### Calculated density and c-axis phonon-limited resistivity at 300 K of crystals of two elements

Calculations with PBEsol, carried out in the unnamed code, yielded the density and c-axis phonon-limited resistivity at 300 K of the 12 crystals of two elements shown in the table.

| crystal | density (g/cm³) | c-axis phonon-limited resistivity at 300 K (μΩ cm) |
|---|---|---|
| CuRh (P3m1) | 10.94 | 13 |
| NbGa3 (I4/mmm) | 8.12 | 23 |
| Cu2Mo (P6/mmm) | 9.80 | 20 |
| Sc6O (P-31m) | 3.37 | 30 |
| IrSn (NiAs type) | 13.45 | 17 |
| TaNb (P4/mmm) | 12.92 | 20 |
| BaSi2 (CdI2 type) | 4.38 | 41 |
| Zr2C (R-3m) | 6.41 | 37 |
| VIr3 (P6_3/mmc) | 19.14 | 9 |
| TaW2 (CdI2 type) | 18.74 | 4 |
| V3Pd2 (I4/mmm) | 8.93 | 36 |
| RhO2 (rutile) | 7.30 | 12 |

Crystals with a higher c-axis phonon-limited resistivity at 300 K tend to have a lower density. An exception is formed by TaNb and RhO2: TaNb has the higher c-axis phonon-limited resistivity at 300 K (20 μΩ cm against 12 μΩ cm), yet its density is higher (12.92 g/cm³ against 7.30 g/cm³).